# Electron affinity and surface energy across films that contain cadmium

Here are 9 films that contain cadmium. We calculated their electron affinity and surface energy with r2SCAN, using VASP 6.6.1.

| crystal | crystal structure | film | electron affinity (eV) | surface energy (J/m²) |
|---|---|---|---|---|
| CdO(110) | zinc blende | 9.0 Å | 5.0 | 0.91 |
| CdF2(111) | fluorite | 12.5 Å | 4.7 | 0.48 |
| NaCdSb(010) | Pnma | 4.7 Å | 3.0 | 0.45 |
| Cd5HgS6(010) | Cm | 18.9 Å | 4.6 | 0.45 |
| CdSiBi2(110) | I-42d | 6.9 Å | 4.4 | 0.37 |
| CdSe(10-10) | wurtzite | 14.9 Å | 4.5 | 0.32 |
| ZnCd2Te3(100) | Imm2 | 6.7 Å | 3.5 | 0.30 |
| CdSn4Se5(100) | I4/m | 9.3 Å | 3.6 | 0.24 |
| Cd2TeSe(11-20) | P3m1 | 4.4 Å | 3.4 | 0.23 |

- The surface energy runs from 0.23 J/m² for Cd2TeSe(11-20) up to 0.91 J/m² for CdO(110).
- Put the surface energy next to the electron affinity. Mostly, when one goes up, so does the other.
- Here's an exception. The surface energy of NaCdSb(010), 0.45 J/m², is higher than the 0.24 J/m² of CdSn4Se5(100). Even so, the electron affinity of NaCdSb(010) is smaller: 3.0 eV, where CdSn4Se5(100) has 3.6 eV.
- There are 3 crystals here that contain selenium. On average their surface energy is 0.26 J/m², against 0.49 J/m² for the remaining ones.